For 7 crystals of space group P-3m1 that contain oxygen, the table lists band gap and volume per atom. These are calculated values, obtained with PBEsol+D3 in SIESTA. Unlike the other values, the mean atomic mass does not depend on the calculations, only on the formula.

```
crystal    mean atomic mass (u)  band gap (eV)  volume per atom (Å³)
La2SO2                    68.38          2.972                 19.10
La2O3                     65.16          3.796                 15.82
NaAg3C2O6                 38.88          0.666                 12.60
ZnCd5O6                   60.29          0.000                 12.27
AlGaAg2O4                 47.06          1.067                 11.38
MgZnO2                    30.42          2.132                  9.40
Mg3H4O5                   13.08          4.268                  7.92
```

In most cases a higher mean atomic mass goes with a larger volume per atom, although there are exceptions. Take ZnCd5O6 and NaAg3C2O6, which do not fit: the mean atomic mass of ZnCd5O6 is higher (60.29 u, against 38.88 u for NaAg3C2O6), whilst its volume per atom is smaller (12.27 Å³, against 12.60 Å³). The volume per atom is largest for La2SO2, at 19.10 Å³, and smallest for Mg3H4O5, at 7.92 Å³.

Band gaps calculated with PBEsol+D3 are usually smaller than measured ones.